Table of elastic constant C11 and elastic constant C12 for crystals of three elements

The table lists elastic constant C11 and elastic constant C12 for 12 crystals of three elements, calculated with PET-MAD-S 1.6 in UPET.

| crystal | C11 (GPa) | C12 (GPa) |
|---|---|---|
| Zr2Ta3C5 (I4/mmm) | 434.11 | 199.9 |
| VPdGe (P4/nmm) | 194.10 | 157.5 |
| YGa2N3 (P-3m1) | 380.72 | 156.4 |
| HfZnO3 (R3c) | 315.85 | 147.5 |
| PaInRu2 (Heusler) | 209.06 | 133.8 |
| HfSi4C5 (P3m1) | 403.95 | 113.1 |
| ZnSnN2 (R3m) | 263.93 | 100.9 |
| ZrPdSn (half-Heusler) | 189.39 | 88.4 |
| LaZn3Si2 (P6/mmm) | 124.26 | 64.8 |
| ScCuSn (half-Heusler) | 149.51 | 53.0 |
| K2Ga3Cd3 (R3m) | 16.65 | 25.7 |
| CsRbCl2 (R-3m) | 25.15 | 8.1 |

Of all entries, Zr2Ta3C5 has the highest elastic constant C11, at 434.11 GPa, and K2Ga3Cd3 the lowest, at 16.65 GPa. Crystals whose elastic constant C11 is higher tend to have a higher elastic constant C12 as well. One case against the tendency is HfSi4C5 versus VPdGe: elastic constant C11 403.95 GPa against 194.10 GPa, but elastic constant C12 113.1 GPa against 157.5 GPa, so the elastic constant C12 of HfSi4C5 is lower.